**Formation energy and maximum atomic spin moment of crystals that contain oxygen**

Calculations with PBE+U, carried out in VASP, yielded the formation energy and maximum atomic spin moment of the 13 crystals that contain oxygen shown in the table.

| crystal | structure | formation energy (eV/atom) | max. spin moment of an atom (μB) |
|---|---|---|---|
| LiVGaO4 | C2/c | -2.385 | 1.01 |
| Ni3SnO6 | R3 | -1.324 | 1.71 |
| Ni3AuO4 | P4_2mc | -0.502 | 1.73 |
| K2V2O3F2 | C2/m | -2.544 | 1.84 |
| Na6Cr2O7 | Pc | -1.921 | 2.00 |
| Ba3CoRu2O9 | P-3m1 | -2.249 | 2.75 |
| Ba3CoIr2O9 | P6_3/mmc | -2.084 | 2.83 |
| BaCr2Sb2O8 | R-3 | -2.143 | 2.94 |
| Mn4CdNi3O12 | Im-3 | -1.519 | 3.06 |
| NaCoMo2O8 | P-1 | -1.916 | 3.12 |
| SrV4Fe3O12 | C2/m | -2.280 | 3.72 |
| V2Cd2FeO8 | Cmce | -1.978 | 3.74 |
| BaFe2Sb2O7 | R32 | -2.022 | 4.17 |

No consistent connection is found here between formation energy and maximum atomic spin moment. The 3 crystals that contain nickel have a mean formation energy of -1.115 eV/atom, against -2.152 eV/atom for the remaining ones.

The ability to make all of these crystals is not demonstrated by such calculations, and some of them are known only on paper.